Calculated substitution energy, distance to the site's neighbours and change in volume per atom of aluminium-doped crystals that contain arsenic

Here are the substitution energy, distance to the site's neighbours and change in volume per atom of 6 aluminium-doped crystals that contain arsenic, as obtained from PET-MAD-S 1.6 calculations with UPET.

```
crystal     crystal structure                                                             defect  substitution energy (eV)  mean distance to neighbours (Å)  change in volume (%)
Ga2AsP                     Cm  Al-doped, +2% biaxial strain in the (010) plane, cell of 32 atoms                      −0.4                           2.4313                  0.02
GaAs                 wurtzite                                         Al-doped, cell of 48 atoms                      −0.3                           2.4547                  0.01
Li4Zn4As3P              P-43m                                         Al-doped, cell of 24 atoms                       0.2                           2.5095                  0.70
Ga3BiAs2                   Cm                                         Al-doped, cell of 24 atoms                      −0.1                           2.5886                  0.01
GaIn2SbAs2               P3m1                                         Al-doped, cell of 24 atoms                      −0.1                           2.6072                  0.16
V6SiAs                   Pm-3                                         Al-doped, cell of 32 atoms                       1.5                           2.6554                  0.66
```

There is a tendency for the change in volume per atom to be larger where the substitution energy is higher. Al-doped Ga3BiAs2 and Al-doped Ga2AsP go against this: the substitution energy of Al-doped Ga3BiAs2 is higher (−0.1 eV against −0.4 eV), yet its change in volume per atom is smaller (0.01 % against 0.02 %).

The defect energies are for neutral defects, with atoms exchanged against the pure elements.